Calculated band gaps of crystals that contain oxygen

Calculations with RPBE+D3 in GPAW 26.7.0 provided the band gaps for the 9 crystals that contain oxygen in the following table. With PBEsol, the crystal structures had been relaxed prior to the calculations reported here. The mean atomic mass is not a result of the calculations but follows directly from the formula.

| crystal | structure | mean atomic mass (u) | band gap (eV) |
|---|---|---|---|
| InAg7O4 | C2/m | 78 | 0.00 |
| CdCuO2 | P3m1 | 52 | 0.00 |
| InCuTeO | Pmm2 | 80 | 0.00 |
| SnSiO4 | P2_1/c | 35 | 1.99 |
| Ga2O3 | R-3c | 37 | 2.71 |
| Al3GaO6 | R3 | 25 | 4.93 |
| Al2O3 | R-3c | 20 | 6.07 |
| SiO2 | I-42d | 20 | 6.76 |
| BeO | P4_2/mnm | 13 | 7.36 |

Where the mean atomic mass is higher, the band gap is in most cases smaller. For Ga2O3 and SnSiO4, the tendency is reversed. Although Ga2O3 has the higher mean atomic mass (37 u against 35 u), its band gap of 2.71 eV is larger than that of SnSiO4, 1.99 eV. With RPBE+D3, calculated band gaps tend to fall below the measured values.